I ran 13 crystals that contain antimony through VASP at the LAK level. The table gives their effective electron mass and effective hole mass. I didn't relax the structures with the method used here. They had been relaxed with PBE beforehand. The mean atomic mass only depends on the formula. It isn't one of the calculated values.

```
crystal       structure  electron mass (mₑ)  mean atomic mass (u)  hole mass (mₑ)
Ag6BiSbSe6           R3               0.442                103.70           0.511
Ag3SbSe3            R3c               0.458                 97.47           0.444
Al4GaIn2Sb7        Imm2               0.070                 89.97           0.148
Sr4Sb2O          I4/mmm               0.256                 87.14           0.329
Al2InSbAs2           Cm               0.103                 73.40           0.198
AlGaSbAs             Pm               0.075                 73.35           0.145
Al2In2SbAs2P         P1               0.106                 73.27           0.219
Al4Sb3As          P-43m               0.192                 68.52           0.212
Sn4Bi3SbO14        R-3m               0.413                 65.80           3.903
Al2SbAs             R3m               0.143                 62.66           0.234
Sn2BiSbO7          Imma               0.414                 61.83           2.210
Sn2Sb2O7          Fd-3m               0.410                 53.90           2.680
Al5SbAs3P           R3m               0.371                 51.24           0.297
```

If you sort by effective electron mass, the effective hole mass mostly rises along with it. A larger effective electron mass tends to mean a larger effective hole mass. Sn4Bi3SbO14 and Ag3SbSe3 are a counterexample. With 0.458 mₑ against 0.413 mₑ, Ag3SbSe3 has the larger effective electron mass. But its effective hole mass is smaller: 0.444 mₑ, against 3.903 mₑ for Sn4Bi3SbO14. Of all these crystals, Ag3SbSe3 has the largest effective electron mass and Al4GaIn2Sb7 the smallest. The values are 0.458 mₑ and 0.070 mₑ.